## Calculated mean nearest-neighbour distance, Debye temperature and longitudinal speed of sound of crystals that contain cobalt

Included here are 10 crystals that contain cobalt, each with its mean nearest-neighbour distance, Debye temperature and longitudinal speed of sound. The calculations were carried out in MACE at the MACE-MPA-0 level.

| crystal | mean nearest-neighbour distance (Å) | elastic Debye temperature (K) | longitudinal speed of sound (km/s) |
|---|---|---|---|
| CoAg2Sn (Pmm2) | 2.8065 | 211.2 | 3.6 |
| In3CoCu (P3m1) | 2.6543 | 268.2 | 4.1 |
| Ta3Nb3Co4Cu2 (I4/mmm) | 2.6829 | 290.8 | 4.6 |
| Co3Ag2Ru (P3m1) | 2.5403 | 338.3 | 4.9 |
| CoNi5Ir2Si8 (Pm) | 2.3027 | 433.8 | 5.8 |
| CoNiRu (C2/m) | 2.4914 | 471.1 | 6.1 |
| Co4Rh (Immm) | 2.4539 | 485.7 | 6.1 |
| Ti3Al3Co2IrRu3 (Imm2) | 2.5773 | 508.7 | 6.7 |
| Co2P (antifluorite) | 2.2279 | 550.2 | 6.9 |
| VCo2Si6 (P-3m1) | 2.3173 | 511.7 | 6.9 |

Crystals with a higher Debye temperature generally have a smaller mean nearest-neighbour distance, although the pattern is not without exceptions. The trend does not hold for Ti3Al3Co2IrRu3 and CoNi5Ir2Si8. Although Ti3Al3Co2IrRu3 has the higher Debye temperature of the two (508.7 K versus 433.8 K), its mean nearest-neighbour distance of 2.5773 Å is larger than that of CoNi5Ir2Si8 (2.3027 Å).